## Calculated mean nearest-neighbour distance and surface energy of films with (001) faces

The table summarizes PET-OMAD-S results from UPET for the mean nearest-neighbour distance and surface energy of 11 films with (001) faces.

| crystal | crystal structure | film | mean nearest-neighbour distance (Å) | surface energy (J/m²) |
|---|---|---|---|---|
| InN(001) | rock salt | 9.4 Å | 2.3073 | 0.841 |
| W2Mo(001) | Fmmm | 13.5 Å | 2.6728 | 3.463 |
| TiO2(001) | I4_1/amd | 12.0 Å | 1.9269 | 1.177 |
| LaC2(001) | I4/mmm | 9.8 Å | 1.7274 | 0.767 |
| V2WGe6(001) | C222 | 6.6 Å | 2.5898 | 1.486 |
| TiAl2(001) | I4_1/amd | 18.2 Å | 2.7130 | 1.690 |
| AlN(001) | rock salt | 4.0 Å | 2.0209 | 1.494 |
| ScSi(001) | Cmcm | 5.5 Å | 2.5673 | 1.591 |
| AuPt3(001) | C2/c | 4.6 Å | 2.7162 | 1.518 |
| ReTeS(001) | F-43m | 10.0 Å | 2.4520 | 0.553 |
| WMo2(001) | Cmcm | 4.4 Å | 2.5756 | 3.039 |

The surface energy and the mean nearest-neighbour distance tend to rise together, with a higher surface energy generally accompanied by a larger mean nearest-neighbour distance. TiO2(001) does not fit this tendency: its surface energy is higher than that of ReTeS(001) (1.177 J/m² against 0.553 J/m²), yet its mean nearest-neighbour distance is smaller (1.9269 Å against 2.4520 Å). The largest mean nearest-neighbour distance in the table belongs to AuPt3(001) (2.7162 Å), and the smallest to LaC2(001) (1.7274 Å).